## Crystals that contain sulfur: minimum direct gap and mean nearest-neighbour distance

For 9 crystals that contain sulfur, we collect here the minimum direct gap and mean nearest-neighbour distance as obtained from PBE calculations carried out in GPAW 26.7.0.

\begin{tabular}{lrrr}
\hline
crystal & structure & minimum direct gap (eV) & mean nearest-neighbour distance (Å) \\
\hline
Pb2TeS & P-4m2 & 0.71 & 2.95 \\
RbLuS2 & R-3m & 3.10 & 2.88 \\
SnS2 & Fd-3m & 1.27 & 2.60 \\
HfSnS4 & Imma & 0.35 & 2.57 \\
Mg6Te2SeS3 & P31m & 1.96 & 2.53 \\
KNbAg2S4 & I-42m & 0.90 & 2.48 \\
Ga2In2SeS3 & Pm & 1.66 & 2.47 \\
Zr2HfTiS8 & P-42m & 0.66 & 2.46 \\
Zn5PbSe3S3 & P3m1 & 1.29 & 2.45 \\
\hline
\end{tabular}

The mean nearest-neighbour distance ranges from 2.45 Å for Zn5PbSe3S3 to 2.95 Å for Pb2TeS. There is no evident connection here between the minimum direct gap and the mean nearest-neighbour distance.